**Work function, density of states near the Fermi level and surface energy for a set of films with (010) faces that contain phosphorus**

This table covers 15 films with (010) faces that contain phosphorus. The work function, density of states near the Fermi level and surface energy shown for each were calculated with PBEsol, with the unnamed code as the code.

| crystal | crystal structure | film | work function (eV) | DOS within 0.2 eV of the Fermi level (states/eV per atom) | surface energy (J/m²) |
|---|---|---|---|---|---|
| ScMnNi2P2(010) | Pmc2_1 | 20.6 Å | 3.159 | 0.6 | 1.9 |
| La5As4P(010) | Immm | 12.2 Å | 3.711 | 0.1 | 0.7 |
| Hf3P2(010) | Pnma | 5.3 Å | 3.921 | 0.9 | 2.3 |
| Nb2AsP(010) | Imm2 | 5.1 Å | 4.424 | 1.1 | 2.8 |
| Nb4As3P(010) | Cm | 8.5 Å | 4.485 | 0.7 | 2.7 |
| TaNbAsP(010) | Imm2 | 5.1 Å | 4.497 | 0.9 | 2.8 |
| TaWMoP3(010) | Amm2 | 8.1 Å | 4.517 | 0.7 | 2.7 |
| Pd3P(010) | Pnma | 11.1 Å | 4.547 | 0.3 | 1.5 |
| Ta2Mo2AsP3(010) | Cm | 5.0 Å | 4.620 | 0.8 | 2.7 |
| MnCoP(010) | Pnma | 3.4 Å | 4.626 | 0.9 | 2.5 |
| TaAsP(010) | C2/m | 6.7 Å | 4.666 | 0.4 | 2.0 |
| Mn2CoNiP2(010) | P2_1/m | 6.8 Å | 4.672 | 0.7 | 2.3 |
| Ni2AsP(010) | C2/m | 7.0 Å | 4.914 | 0.5 | 1.2 |
| MnFeP2(010) | Pmn2_1 | 5.2 Å | 4.942 | 0.9 | 2.9 |
| WP2(010) | Cmc2_1 | 11.1 Å | 4.942 | 0.4 | 1.7 |

There is a tendency for a higher density of states near the Fermi level to come with a higher surface energy, with some exceptions. For Hf3P2(010) against Nb4As3P(010) it works the other way: the higher density of states near the Fermi level belongs to Hf3P2(010) (0.9 states/eV per atom against 0.7 states/eV per atom), but the surface energy of Hf3P2(010) is lower (2.3 J/m² against 2.7 J/m²). MnCoP(010) is another exception: its density of states near the Fermi level is higher than that of TaWMoP3(010) (0.9 states/eV per atom against 0.7 states/eV per atom), yet its surface energy is lower (2.5 J/m² against 2.7 J/m²). The 3 crystals that contain niobium have a mean density of states near the Fermi level of 0.9 states/eV per atom, compared with 0.6 states/eV per atom for the others.